**Results for crystals of two elements: volume per atom and density**

The table lists volume per atom and density for 13 crystals of two elements, calculated with optPBE-vdW in VASP 6.6.1. Unlike the other quantities, the mean atomic mass requires no calculation of the crystal. It is fixed by the formula.

| crystal | structure | volume per atom (Å³) | mean atomic mass (u) | density (g/cm³) |
|---|---|---|---|---|
| Al2O3 | R-3 | 9.2 | 20.39 | 3.7 |
| NiO | rock salt | 9.4 | 37.35 | 6.6 |
| Cu2O | Pn-3m | 13.5 | 47.70 | 5.9 |
| AlRu | CsCl type | 13.6 | 64.03 | 7.8 |
| CdO | rock salt | 13.7 | 64.20 | 7.8 |
| BAs | zinc blende | 14.2 | 42.87 | 5.0 |
| NbIr | P4/mmm | 16.2 | 142.56 | 14.6 |
| InPd | CsCl type | 18.3 | 110.62 | 10.0 |
| SnS2 | CdI2 type | 24.2 | 60.94 | 4.2 |
| PbS | rock salt | 27.4 | 119.63 | 7.2 |
| HgS | zinc blende | 27.4 | 116.33 | 7.0 |
| GaSb | zinc blende | 30.4 | 95.74 | 5.2 |
| BaS | rock salt | 33.8 | 84.70 | 4.2 |

Of all entries, BaS has the largest volume per atom, 33.8 Å³, and Al2O3 the smallest, 9.2 Å³. Crystals with a higher mean atomic mass mostly have a larger volume per atom as well. The tendency does not hold for NbIr compared with BaS. Although the mean atomic mass of NbIr is higher (142.56 u against 84.70 u), its volume per atom, 16.2 Å³, is smaller than the 33.8 Å³ of BaS. Of the crystals in the table, 4 contain sulfur. Their mean volume per atom is 28.2 Å³, compared with 15.4 Å³ for the others.